# Point defects in crystals that contain arsenic: maximum shift of a host atom and maximum atomic spin moment

The table below lists the maximum shift of a host atom and maximum atomic spin moment of 11 point defects in crystals that contain arsenic, calculated with PBEsol in the unnamed plane-wave code.

```json
[
  {"crystal": "EuIn2As2", "crystal structure": "P6_3/mmc", "defect": "As interstitial, cell of 31 atoms", "max. shift of a host atom (Å)": 2.135, "max. spin moment of an atom (μB)": 6.7},
  {"crystal": "LiMnAs", "crystal structure": "P4/nmm", "defect": "C interstitial, cell of 25 atoms", "max. shift of a host atom (Å)": 0.310, "max. spin moment of an atom (μB)": 3.3},
  {"crystal": "BaMn2As2", "crystal structure": "I4/mmm", "defect": "Mn vacancy, cell of 24 atoms", "max. shift of a host atom (Å)": 0.113, "max. spin moment of an atom (μB)": 3.0},
  {"crystal": "LaCrAsS", "crystal structure": "P4/nmm", "defect": "As-on-Cr antisite, cell of 32 atoms", "max. shift of a host atom (Å)": 0.697, "max. spin moment of an atom (μB)": 2.9},
  {"crystal": "FeAsS", "crystal structure": "P2_1/c", "defect": "Fe-on-S antisite, cell of 36 atoms", "max. shift of a host atom (Å)": 0.069, "max. spin moment of an atom (μB)": 2.0},
  {"crystal": "FeAs2", "crystal structure": "Pnnm", "defect": "Ar interstitial, cell of 25 atoms", "max. shift of a host atom (Å)": 1.503, "max. spin moment of an atom (μB)": 0.6},
  {"crystal": "BaFe2As2", "crystal structure": "I4/mmm", "defect": "Fe vacancy, cell of 24 atoms", "max. shift of a host atom (Å)": 0.156, "max. spin moment of an atom (μB)": 0.5},
  {"crystal": "CaFe2As2", "crystal structure": "I4/mmm", "defect": "As interstitial, cell of 26 atoms", "max. shift of a host atom (Å)": 0.587, "max. spin moment of an atom (μB)": 0.2},
  {"crystal": "As2Se3", "crystal structure": "–", "defect": "As-on-Se antisite (site 1 of 2), sheet, cell of 30 atoms", "max. shift of a host atom (Å)": 0.167, "max. spin moment of an atom (μB)": 0.2},
  {"crystal": "Ga3AsN2", "crystal structure": "Cmc2_1", "defect": "F interstitial, cell of 37 atoms", "max. shift of a host atom (Å)": 0.314, "max. spin moment of an atom (μB)": 0.2},
  {"crystal": "Al4AsP3", "crystal structure": "Amm2", "defect": "P vacancy (site 2 of 2), cell of 31 atoms", "max. shift of a host atom (Å)": 0.413, "max. spin moment of an atom (μB)": 0.1}
]
```

The largest maximum atomic spin moment in the table belongs to the As interstitial in EuIn2As2, at 6.7 μB. The smallest belongs to the P vacancy in Al4AsP3, at 0.1 μB. The maximum shift of a host atom and the maximum atomic spin moment do not appear to be related in any clear way here. The C interstitial in LiMnAs and the F interstitial in Ga3AsN2 have nearly the same maximum shift of a host atom (0.310 Å and 0.314 Å) but clearly different values of the maximum atomic spin moment (3.3 μB and 0.2 μB).